**Outward shift of the neighbours and maximum shift of a host atom for point defects in crystals that contain germanium**

The outward shift of the neighbours and maximum shift of a host atom below were calculated for 15 point defects in crystals that contain germanium with SevenNet-l3i5, using SevenNet 0.13.0.

```
crystal	crystal structure	defect	mean outward shift of neighbours (Å)	max. shift of a host atom (Å)
Ge3Pb	P-4m2	Pb vacancy, cell of 31 atoms	-0.60	0.768
SiGe4	Imm2	Si vacancy, cell of 29 atoms	-0.52	1.961
Ge5C	I-4m2	Ge vacancy (site 2 of 3), cell of 29 atoms	-0.36	0.452
Si4Ge3C	R3m	Ge vacancy (site 2 of 3), cell of 31 atoms	-0.29	0.317
GeSb2Te4	R-3m	Ge-on-Sb antisite, cell of 28 atoms	-0.10	0.142
Zn2SiGeN4	Pc	Si-on-Ge antisite, cell of 32 atoms	-0.10	0.108
SiGe9	R3m	Si-on-Ge antisite (site 2 of 9), cell of 30 atoms	-0.06	0.066
Si4Ge2SnC3	Cm	Si vacancy (site 2 of 4), cell of 29 atoms	-0.03	2.776
Fe3Ge	Cu3Au type	Ge-on-Fe antisite, cell of 32 atoms	0.02	0.172
SiGe	Pmma	Ge-on-Si antisite, +3% biaxial strain in the (010) plane, cell of 32 atoms	0.05	0.051
Si3Ge3N8	R-3m	Ge vacancy (6-fold site), cell of 27 atoms	0.05	0.084
GeSnO4	Pnc2	Sn-on-Ge antisite, cell of 24 atoms	0.11	0.140
GeSn3O8	Pmm2	Sn vacancy (site 1 of 6), cell of 23 atoms	0.12	0.575
HfGeO4	Cmmm	Ge vacancy, cell of 47 atoms	0.28	0.422
SiGe2Pb	Pmn2_1	Pb-on-Si antisite, cell of 32 atoms	0.30	0.362
```

The outward shift of the neighbours does not follow the maximum shift of a host atom in any clear way. The 3 crystals that contain carbon have a mean maximum shift of a host atom of 1.182 Å. The others average 0.404 Å.